### Densities of crystals that contain silver

The table below lists the densities of 13 crystals that contain silver, calculated with r2SCAN in GPAW 26.7.0. The mean atomic mass in the table is not a calculated result but follows directly from the chemical formula.

\begin{tabular}{lrr}
\hline
crystal & mean atomic mass (u) & density (g/cm³) \\
\hline
AgPtRu2 (P3m1) & 126.27 & 14.086 \\
Ag3Au (Cu3Au type) & 130.15 & 12.397 \\
AlAgPtRh (Pmmm) & 108.21 & 11.998 \\
Ag2AuBi2 (Cmce) & 166.13 & 11.669 \\
In2AgAu (P3m1) & 133.62 & 10.308 \\
Ag2Se (P2\_12\_12\_1) & 98.24 & 8.097 \\
ZnAgAuGeTe4 (I-4) & 119.16 & 6.583 \\
CdAg2GeTe4 (Fmm2) & 113.90 & 5.899 \\
GaAgTe2 (P-4m2) & 108.20 & 5.885 \\
Cu3AgI4 (P-43m) & 100.76 & 5.648 \\
Cs2KAgF6 (Fm-3m) & 52.68 & 4.481 \\
AgPO3 (R3m) & 37.37 & 4.463 \\
CsKInAgCl6 (F-43m) & 60.74 & 3.543 \\
\hline
\end{tabular}

Sorting the table by mean atomic mass shows the density changing in the same direction in most cases, if not in all. Not every pair follows it, however. For Ag2AuBi2 the mean atomic mass is 166.13 u and for AgPtRu2 it is 126.27 u, so Ag2AuBi2 has the higher mean atomic mass, but its density of 11.669 g/cm³ is lower than the 14.086 g/cm³ found for AgPtRu2. The lower density of Ag2AuBi2 follows from its atoms taking up more room than those of AgPtRu2, 23.640 Å³ against 14.885 Å³ per atom, which outweighs their greater mass. The crystals AlAgPtRh and GaAgTe2 have nearly the same mean atomic mass, 108.21 u and 108.20 u, but their density differs clearly, at 11.998 g/cm³ and 5.885 g/cm³. The density ranges from 3.543 g/cm³ for CsKInAgCl6 to 14.086 g/cm³ for AgPtRu2. It should be kept in mind that calculations like these cannot tell whether all of the crystals are realisable, and some have never been made.